## The Fermi velocity and density of states near the Fermi level of crystals of space group R-3m from calculation

The calculations used vdW-DF-C09 as implemented in SIESTA 5.4.2. They were carried out for 9 crystals of space group R-3m. The table gives the resulting Fermi velocity and density of states near the Fermi level. The calculations used structures relaxed earlier with PBEsol.

| crystal | mean Fermi velocity (×10⁵ m/s) | DOS within 0.2 eV of the Fermi level (states/eV per atom) |
|---|---|---|
| NbWC2 | 7.04 | 0.4 |
| ZrWC2 | 6.02 | 0.3 |
| VWC2 | 5.74 | 0.5 |
| W3Mo | 7.84 | 0.5 |
| MnW3 | 4.56 | 0.8 |
| NiCu | 3.48 | 0.9 |
| RuRe | 5.68 | 1.0 |
| FeW3 | 4.62 | 0.8 |
| TaWC2 | 7.52 | 0.4 |

RuRe has the highest density of states near the Fermi level of the table, 1.0 states/eV per atom. ZrWC2 has the lowest, 0.3 states/eV per atom. In most pairs of crystals, the one with the higher Fermi velocity has the lower density of states near the Fermi level. An exception appears with W3Mo and ZrWC2. With 7.84 ×10⁵ m/s, W3Mo has the higher Fermi velocity, while ZrWC2 has 6.02 ×10⁵ m/s. The density of states near the Fermi level of W3Mo, 0.5 states/eV per atom, is higher than the 0.3 states/eV per atom of ZrWC2. A further exception involves RuRe and MnW3. The Fermi velocity is 5.68 ×10⁵ m/s for RuRe and 4.56 ×10⁵ m/s for MnW3. So RuRe has the higher Fermi velocity. Its density of states near the Fermi level of 1.0 states/eV per atom is nevertheless higher than the 0.8 states/eV per atom of MnW3. The 4 crystals that contain carbon have a mean density of states near the Fermi level of 0.4 states/eV per atom. The others have a mean of 0.8 states/eV per atom. A similar Fermi velocity does not imply a similar density of states near the Fermi level. VWC2 has 5.74 ×10⁵ m/s and RuRe has 5.68 ×10⁵ m/s. The densities of states near the Fermi level are 0.5 states/eV per atom and 1.0 states/eV per atom.